Crystals of space group R-3m that contain oxygen: band gap and formation energy

This table holds calculated band gap and formation energy for 10 crystals of space group R-3m that contain oxygen. The method was PBE, and the program was SIESTA 5.4.2.

```
crystal,band gap (eV),formation energy (eV/atom)
Nb2CO,0.0,-1.246
K2ZrAl2O6,2.7,-2.571
CoPdO2,0.0,-0.865
Rb2Sn2O3,1.3,-1.433
Y4Hf3SnO14,3.5,-3.323
Ca3P2O8,5.4,-2.820
Na2Sn2O3,1.6,-1.303
K2Sn2O3,1.3,-1.432
Mg4Hg3O7,0.0,-1.710
Ti2CO,0.0,-1.869
```

Of all entries, CoPdO2 shows the highest formation energy, -0.865 eV/atom. At the other end is Y4Hf3SnO14, with -3.323 eV/atom. In most cases, where the formation energy is higher, the band gap is smaller. Compare Na2Sn2O3 and Ti2CO. Na2Sn2O3 has the higher formation energy, -1.303 eV/atom against -1.869 eV/atom. Its band gap, 1.6 eV, is still larger than the 0.0 eV of Ti2CO. One more exception concerns K2Sn2O3 and Mg4Hg3O7. The formation energy is -1.432 eV/atom for K2Sn2O3 and -1.710 eV/atom for Mg4Hg3O7, so it is higher for K2Sn2O3. The band gap is 1.3 eV for K2Sn2O3 and 0.0 eV for Mg4Hg3O7. So K2Sn2O3 has the larger band gap here as well. Only one element is swapped, moving down its group. The formation energy goes down step by step: Na2Sn2O3 -1.303 eV/atom, K2Sn2O3 -1.432 eV/atom, Rb2Sn2O3 -1.433 eV/atom.